Crystals of space group P-43m: elastic constant C44, mean nearest-neighbour distance, Poisson's ratio and bulk modulus

Listed below are 9 crystals of space group P-43m with their elastic constant C44, mean nearest-neighbour distance, Poisson's ratio and bulk modulus. These are calculated values, obtained with r2SCAN+rVV10 in VASP 6.6.1.

```
crystal  C44 (GPa)  mean nearest-neighbour distance (Å)  Poisson's ratio  bulk modulus (GPa)
Au4BrN           4                                2.070            0.480               76.09
Ta4GeC3         10                                2.152            0.441              186.00
In4AsN3         54                                2.252            0.340              109.66
GaIn3N4         96                                2.042            0.328              160.80
GaIn3P4         51                                2.444            0.277               74.97
H4BrN           13                                1.264            0.265               24.53
Si5Ge3          77                                2.375            0.215               90.77
SiGe7           70                                2.426            0.208               79.30
Si5C3          162                                1.987            0.190              170.69
```

Crystals with a higher Poisson's ratio tend, on the whole, to have a lower elastic constant C44. For In4AsN3 and H4BrN the tendency is reversed. The Poisson's ratio is 0.340 for In4AsN3 and 0.265 for H4BrN, while the elastic constant C44 is 54 GPa and 13 GPa, so that the elastic constant C44 of In4AsN3 is higher despite its higher Poisson's ratio. At 162 GPa, the elastic constant C44 of Si5C3 is the highest in the table. That of Au4BrN, at 4 GPa, is the lowest. The 3 crystals that contain silicon have a mean elastic constant C44 of 103 GPa, the others one of 38 GPa.